Table of outward shift of the neighbours and maximum shift of a host atom for point defects in crystals that contain phosphorus

For 16 point defects in crystals that contain phosphorus, r2SCAN calculations in VASP yield the outward shift of the neighbours and maximum shift of a host atom shown in the table.

| crystal | crystal structure | defect | mean outward shift of neighbours (Å) | max. shift of a host atom (Å) |
|---|---|---|---|---|
| AlInSbP | R3m | Al vacancy, cell of 27 atoms | −0.3 | 0.375 |
| Al3SbAsP | P3m1 | Sb vacancy, cell of 23 atoms | −0.2 | 0.444 |
| Nb2AsP | Cm | Nb vacancy (site 1 of 4), cell of 23 atoms | 0.0 | 0.064 |
| AlGaPN | P3m1 | N vacancy, cell of 35 atoms | 0.0 | 0.435 |
| In4AsPN2 | I-42m | As-on-P antisite, cell of 32 atoms | 0.1 | 0.059 |
| Al6P5N | P31m | P vacancy (site 1 of 2), cell of 35 atoms | −0.2 | 0.363 |
| Al2InPN2 | P3m1 | P-on-N antisite (next to 1 Al), cell of 24 atoms | 0.5 | 0.515 |
| KSnP | P6_3mc | Sn vacancy, cell of 23 atoms | −0.1 | 0.152 |
| In4SbAsP2 | R3m | P vacancy (site 2 of 2), cell of 31 atoms | −0.3 | 1.208 |
| Al8As5P3 | Pm | As vacancy (site 2 of 5), cell of 31 atoms | −0.2 | 0.331 |
| Al3AsP2 | P3m1 | Al-on-P antisite (site 1 of 2), cell of 24 atoms | 0.2 | 0.196 |
| GaInSbP | Pmm2 | P-on-Sb antisite, cell of 32 atoms | −0.2 | 0.200 |
| K4CdP2 | R-3m | K vacancy (10-fold site), cell of 27 atoms | −0.1 | 0.407 |
| B4AsP3 | Amm2 | B vacancy (next to 1 As and 3 P), cell of 31 atoms | 0.0 | 0.137 |
| SrPd2AsP | I4mm | P vacancy, cell of 24 atoms | 0.4 | 0.512 |
| CaCuP | P6_3/mmc | Ca vacancy, cell of 23 atoms | 0.0 | 0.079 |

At 1.208 Å, the maximum shift of a host atom of the P vacancy in In4SbAsP2 is the largest in the set. The As-on-P antisite in In4AsPN2 has the smallest, 0.059 Å. The table shows no clear relation between the outward shift of the neighbours and the maximum shift of a host atom.